The following data cover 13 single layers that contain sulfur. For each, the table gives the band gap and mean nearest-neighbour distance, calculated with TPSS in VASP 6.6.1.

| crystal | band gap (eV) | mean nearest-neighbour distance (Å) |
|---|---|---|
| Sb2S3 | 0.751 | 2.72 |
| MoSeS | 1.637 | 2.46 |
| WMoSeS3 | 1.745 | 2.43 |
| WSeS | 1.782 | 2.46 |
| Sn3TeSeS4 | 1.076 | 2.63 |
| WMoTeSeS2 | 1.398 | 2.49 |
| GaInS2 | 2.035 | 2.45 |
| Sn3Se2S4 | 1.395 | 2.61 |
| Ge2Bi2S5 | 0.766 | 2.73 |
| BiSb3Te4S2 | 0.807 | 2.94 |
| Sn3Te2S4 | 0.869 | 2.65 |
| BiSb3Te4SeS | 0.721 | 2.95 |
| Ge2Sb2S5 | 0.660 | 2.69 |

The band gap and the mean nearest-neighbour distance tend to run in opposite directions here. Where the band gap is larger, the mean nearest-neighbour distance is mostly smaller. One exception is BiSb3Te4S2. Its band gap is larger than that of Ge2Sb2S5 (0.807 eV against 0.660 eV), yet its mean nearest-neighbour distance is larger (2.94 Å against 2.69 Å). Of the crystals listed, GaInS2 has the largest band gap, at 2.035 eV, and Ge2Sb2S5 has the smallest band gap, at 0.660 eV.